### Data for crystals that contain tin: density, volume per atom and maximum zone-centre phonon frequency without LO shift

Listed below are 14 crystals that contain tin with their density, volume per atom and maximum zone-centre phonon frequency without LO shift. All values were computed with PBEsol using VASP.

```
crystal                density (g/cm³)  volume per atom (Å³)  max. phonon at Γ, no LO shift (cm⁻¹)
Na2SnTeO6 (R-3)                   5.50                  11.7                                779.27
Ca2TiSnO6 (Fm-3m)                 4.67                  12.2                                869.66
Ba3ZrSn2O9 (P-3m1)                6.84                  14.3                                771.74
Cu2AgSn (Pmn2_1)                  9.57                  15.3                                195.77
NiAg2Sn (P4/nmm)                 10.12                  16.1                                202.48
Si7Sn (R3)                        3.39                  19.3                                475.92
GeSn2C (Pmm2)                     6.34                  21.1                                610.98
HgSnS2 (P4/mmm)                   7.30                  21.8                                207.18
ScAgSn (half-Heusler)             6.80                  22.1                                203.96
LiSnPb2 (Heusler)                 8.56                  26.2                                165.98
HfSnS4 (I-4)                      4.26                  27.7                                377.03
GeSnTe2 (R-3m)                    6.54                  28.3                                140.64
SnTe2 (Fd-3m)                     6.81                  30.4                                135.89
CsSn (Cmcm)                       4.39                  47.6                                144.67
```

Extremes of maximum zone-centre phonon frequency without LO shift: maximum 869.66 cm⁻¹ (Ca2TiSnO6), minimum 135.89 cm⁻¹ (SnTe2). A larger volume per atom mostly goes with a lower maximum zone-centre phonon frequency without LO shift in these crystals. The trend does not hold for HfSnS4 relative to Cu2AgSn: volume per atom 27.7 Å³ against 15.3 Å³, maximum zone-centre phonon frequency without LO shift 377.03 cm⁻¹ against 195.77 cm⁻¹. The crystal with the larger volume per atom thus has the higher maximum zone-centre phonon frequency without LO shift. A further exception is GeSn2C. Its volume per atom of 21.1 Å³ is larger than the 16.1 Å³ of NiAg2Sn, yet its maximum zone-centre phonon frequency without LO shift of 610.98 cm⁻¹ is higher than the 202.48 cm⁻¹ of NiAg2Sn. For the 3 members that contain oxygen, the mean maximum zone-centre phonon frequency without LO shift is 806.89 cm⁻¹. For all other members it is 260.05 cm⁻¹.